## Crystals of space group C2/m: calculated shear modulus, effective electron mass, bulk modulus and maximum zone-centre phonon frequency without LO shift

The table below lists the shear modulus, effective electron mass, bulk modulus and maximum zone-centre phonon frequency without LO shift of 12 crystals of space group C2/m. I calculated all values with PBEsol in VASP 6.6.1.

| crystal | shear modulus (GPa) | electron mass (mₑ) | bulk modulus (GPa) | max. phonon at Γ, no LO shift (cm⁻¹) |
|---|---|---|---|---|
| Sc4AlGaN6 | 143.77 | 0.334 | 220.28 | 660 |
| Lu3InN4 | 122.73 | 0.340 | 184.27 | 584 |
| ScGaIn4N6 | 100.00 | 0.102 | 185.38 | 593 |
| YScIn2N4 | 95.99 | 0.205 | 181.20 | 577 |
| ScAlO3 | 77.83 | 1.311 | 163.42 | 772 |
| Li2MgGeO4 | 72.45 | 0.419 | 114.29 | 610 |
| TiO2 | 64.11 | 2.007 | 194.32 | 837 |
| Na2ZnSnO4 | 59.56 | 0.297 | 108.90 | 563 |
| Sr2BiSbO6 | 46.80 | 0.444 | 131.52 | 662 |
| Li2CdSiO4 | 38.25 | 0.437 | 106.06 | 680 |
| Sr2PtSO6 | 34.73 | 0.789 | 70.05 | 739 |
| NaLiS2 | 20.06 | 0.534 | 29.59 | 463 |

As a tendency, the effective electron mass and the maximum zone-centre phonon frequency without LO shift rise together in this table. The tendency does not hold for NaLiS2 and Sc4AlGaN6. The effective electron mass of NaLiS2 is 0.534 mₑ and that of Sc4AlGaN6 is 0.334 mₑ, but the maximum zone-centre phonon frequency without LO shift of NaLiS2, 463 cm⁻¹, is lower than the 660 cm⁻¹ of Sc4AlGaN6. The mean effective electron mass is 0.245 mₑ for the 4 crystals that contain nitrogen and 0.780 mₑ for all other crystals here. The largest effective electron mass in the table belongs to TiO2, at 2.007 mₑ, and the smallest to ScGaIn4N6, at 0.102 mₑ. Keep in mind that some of these crystals exist only on paper, and that these calculations do not show whether all of them can be made.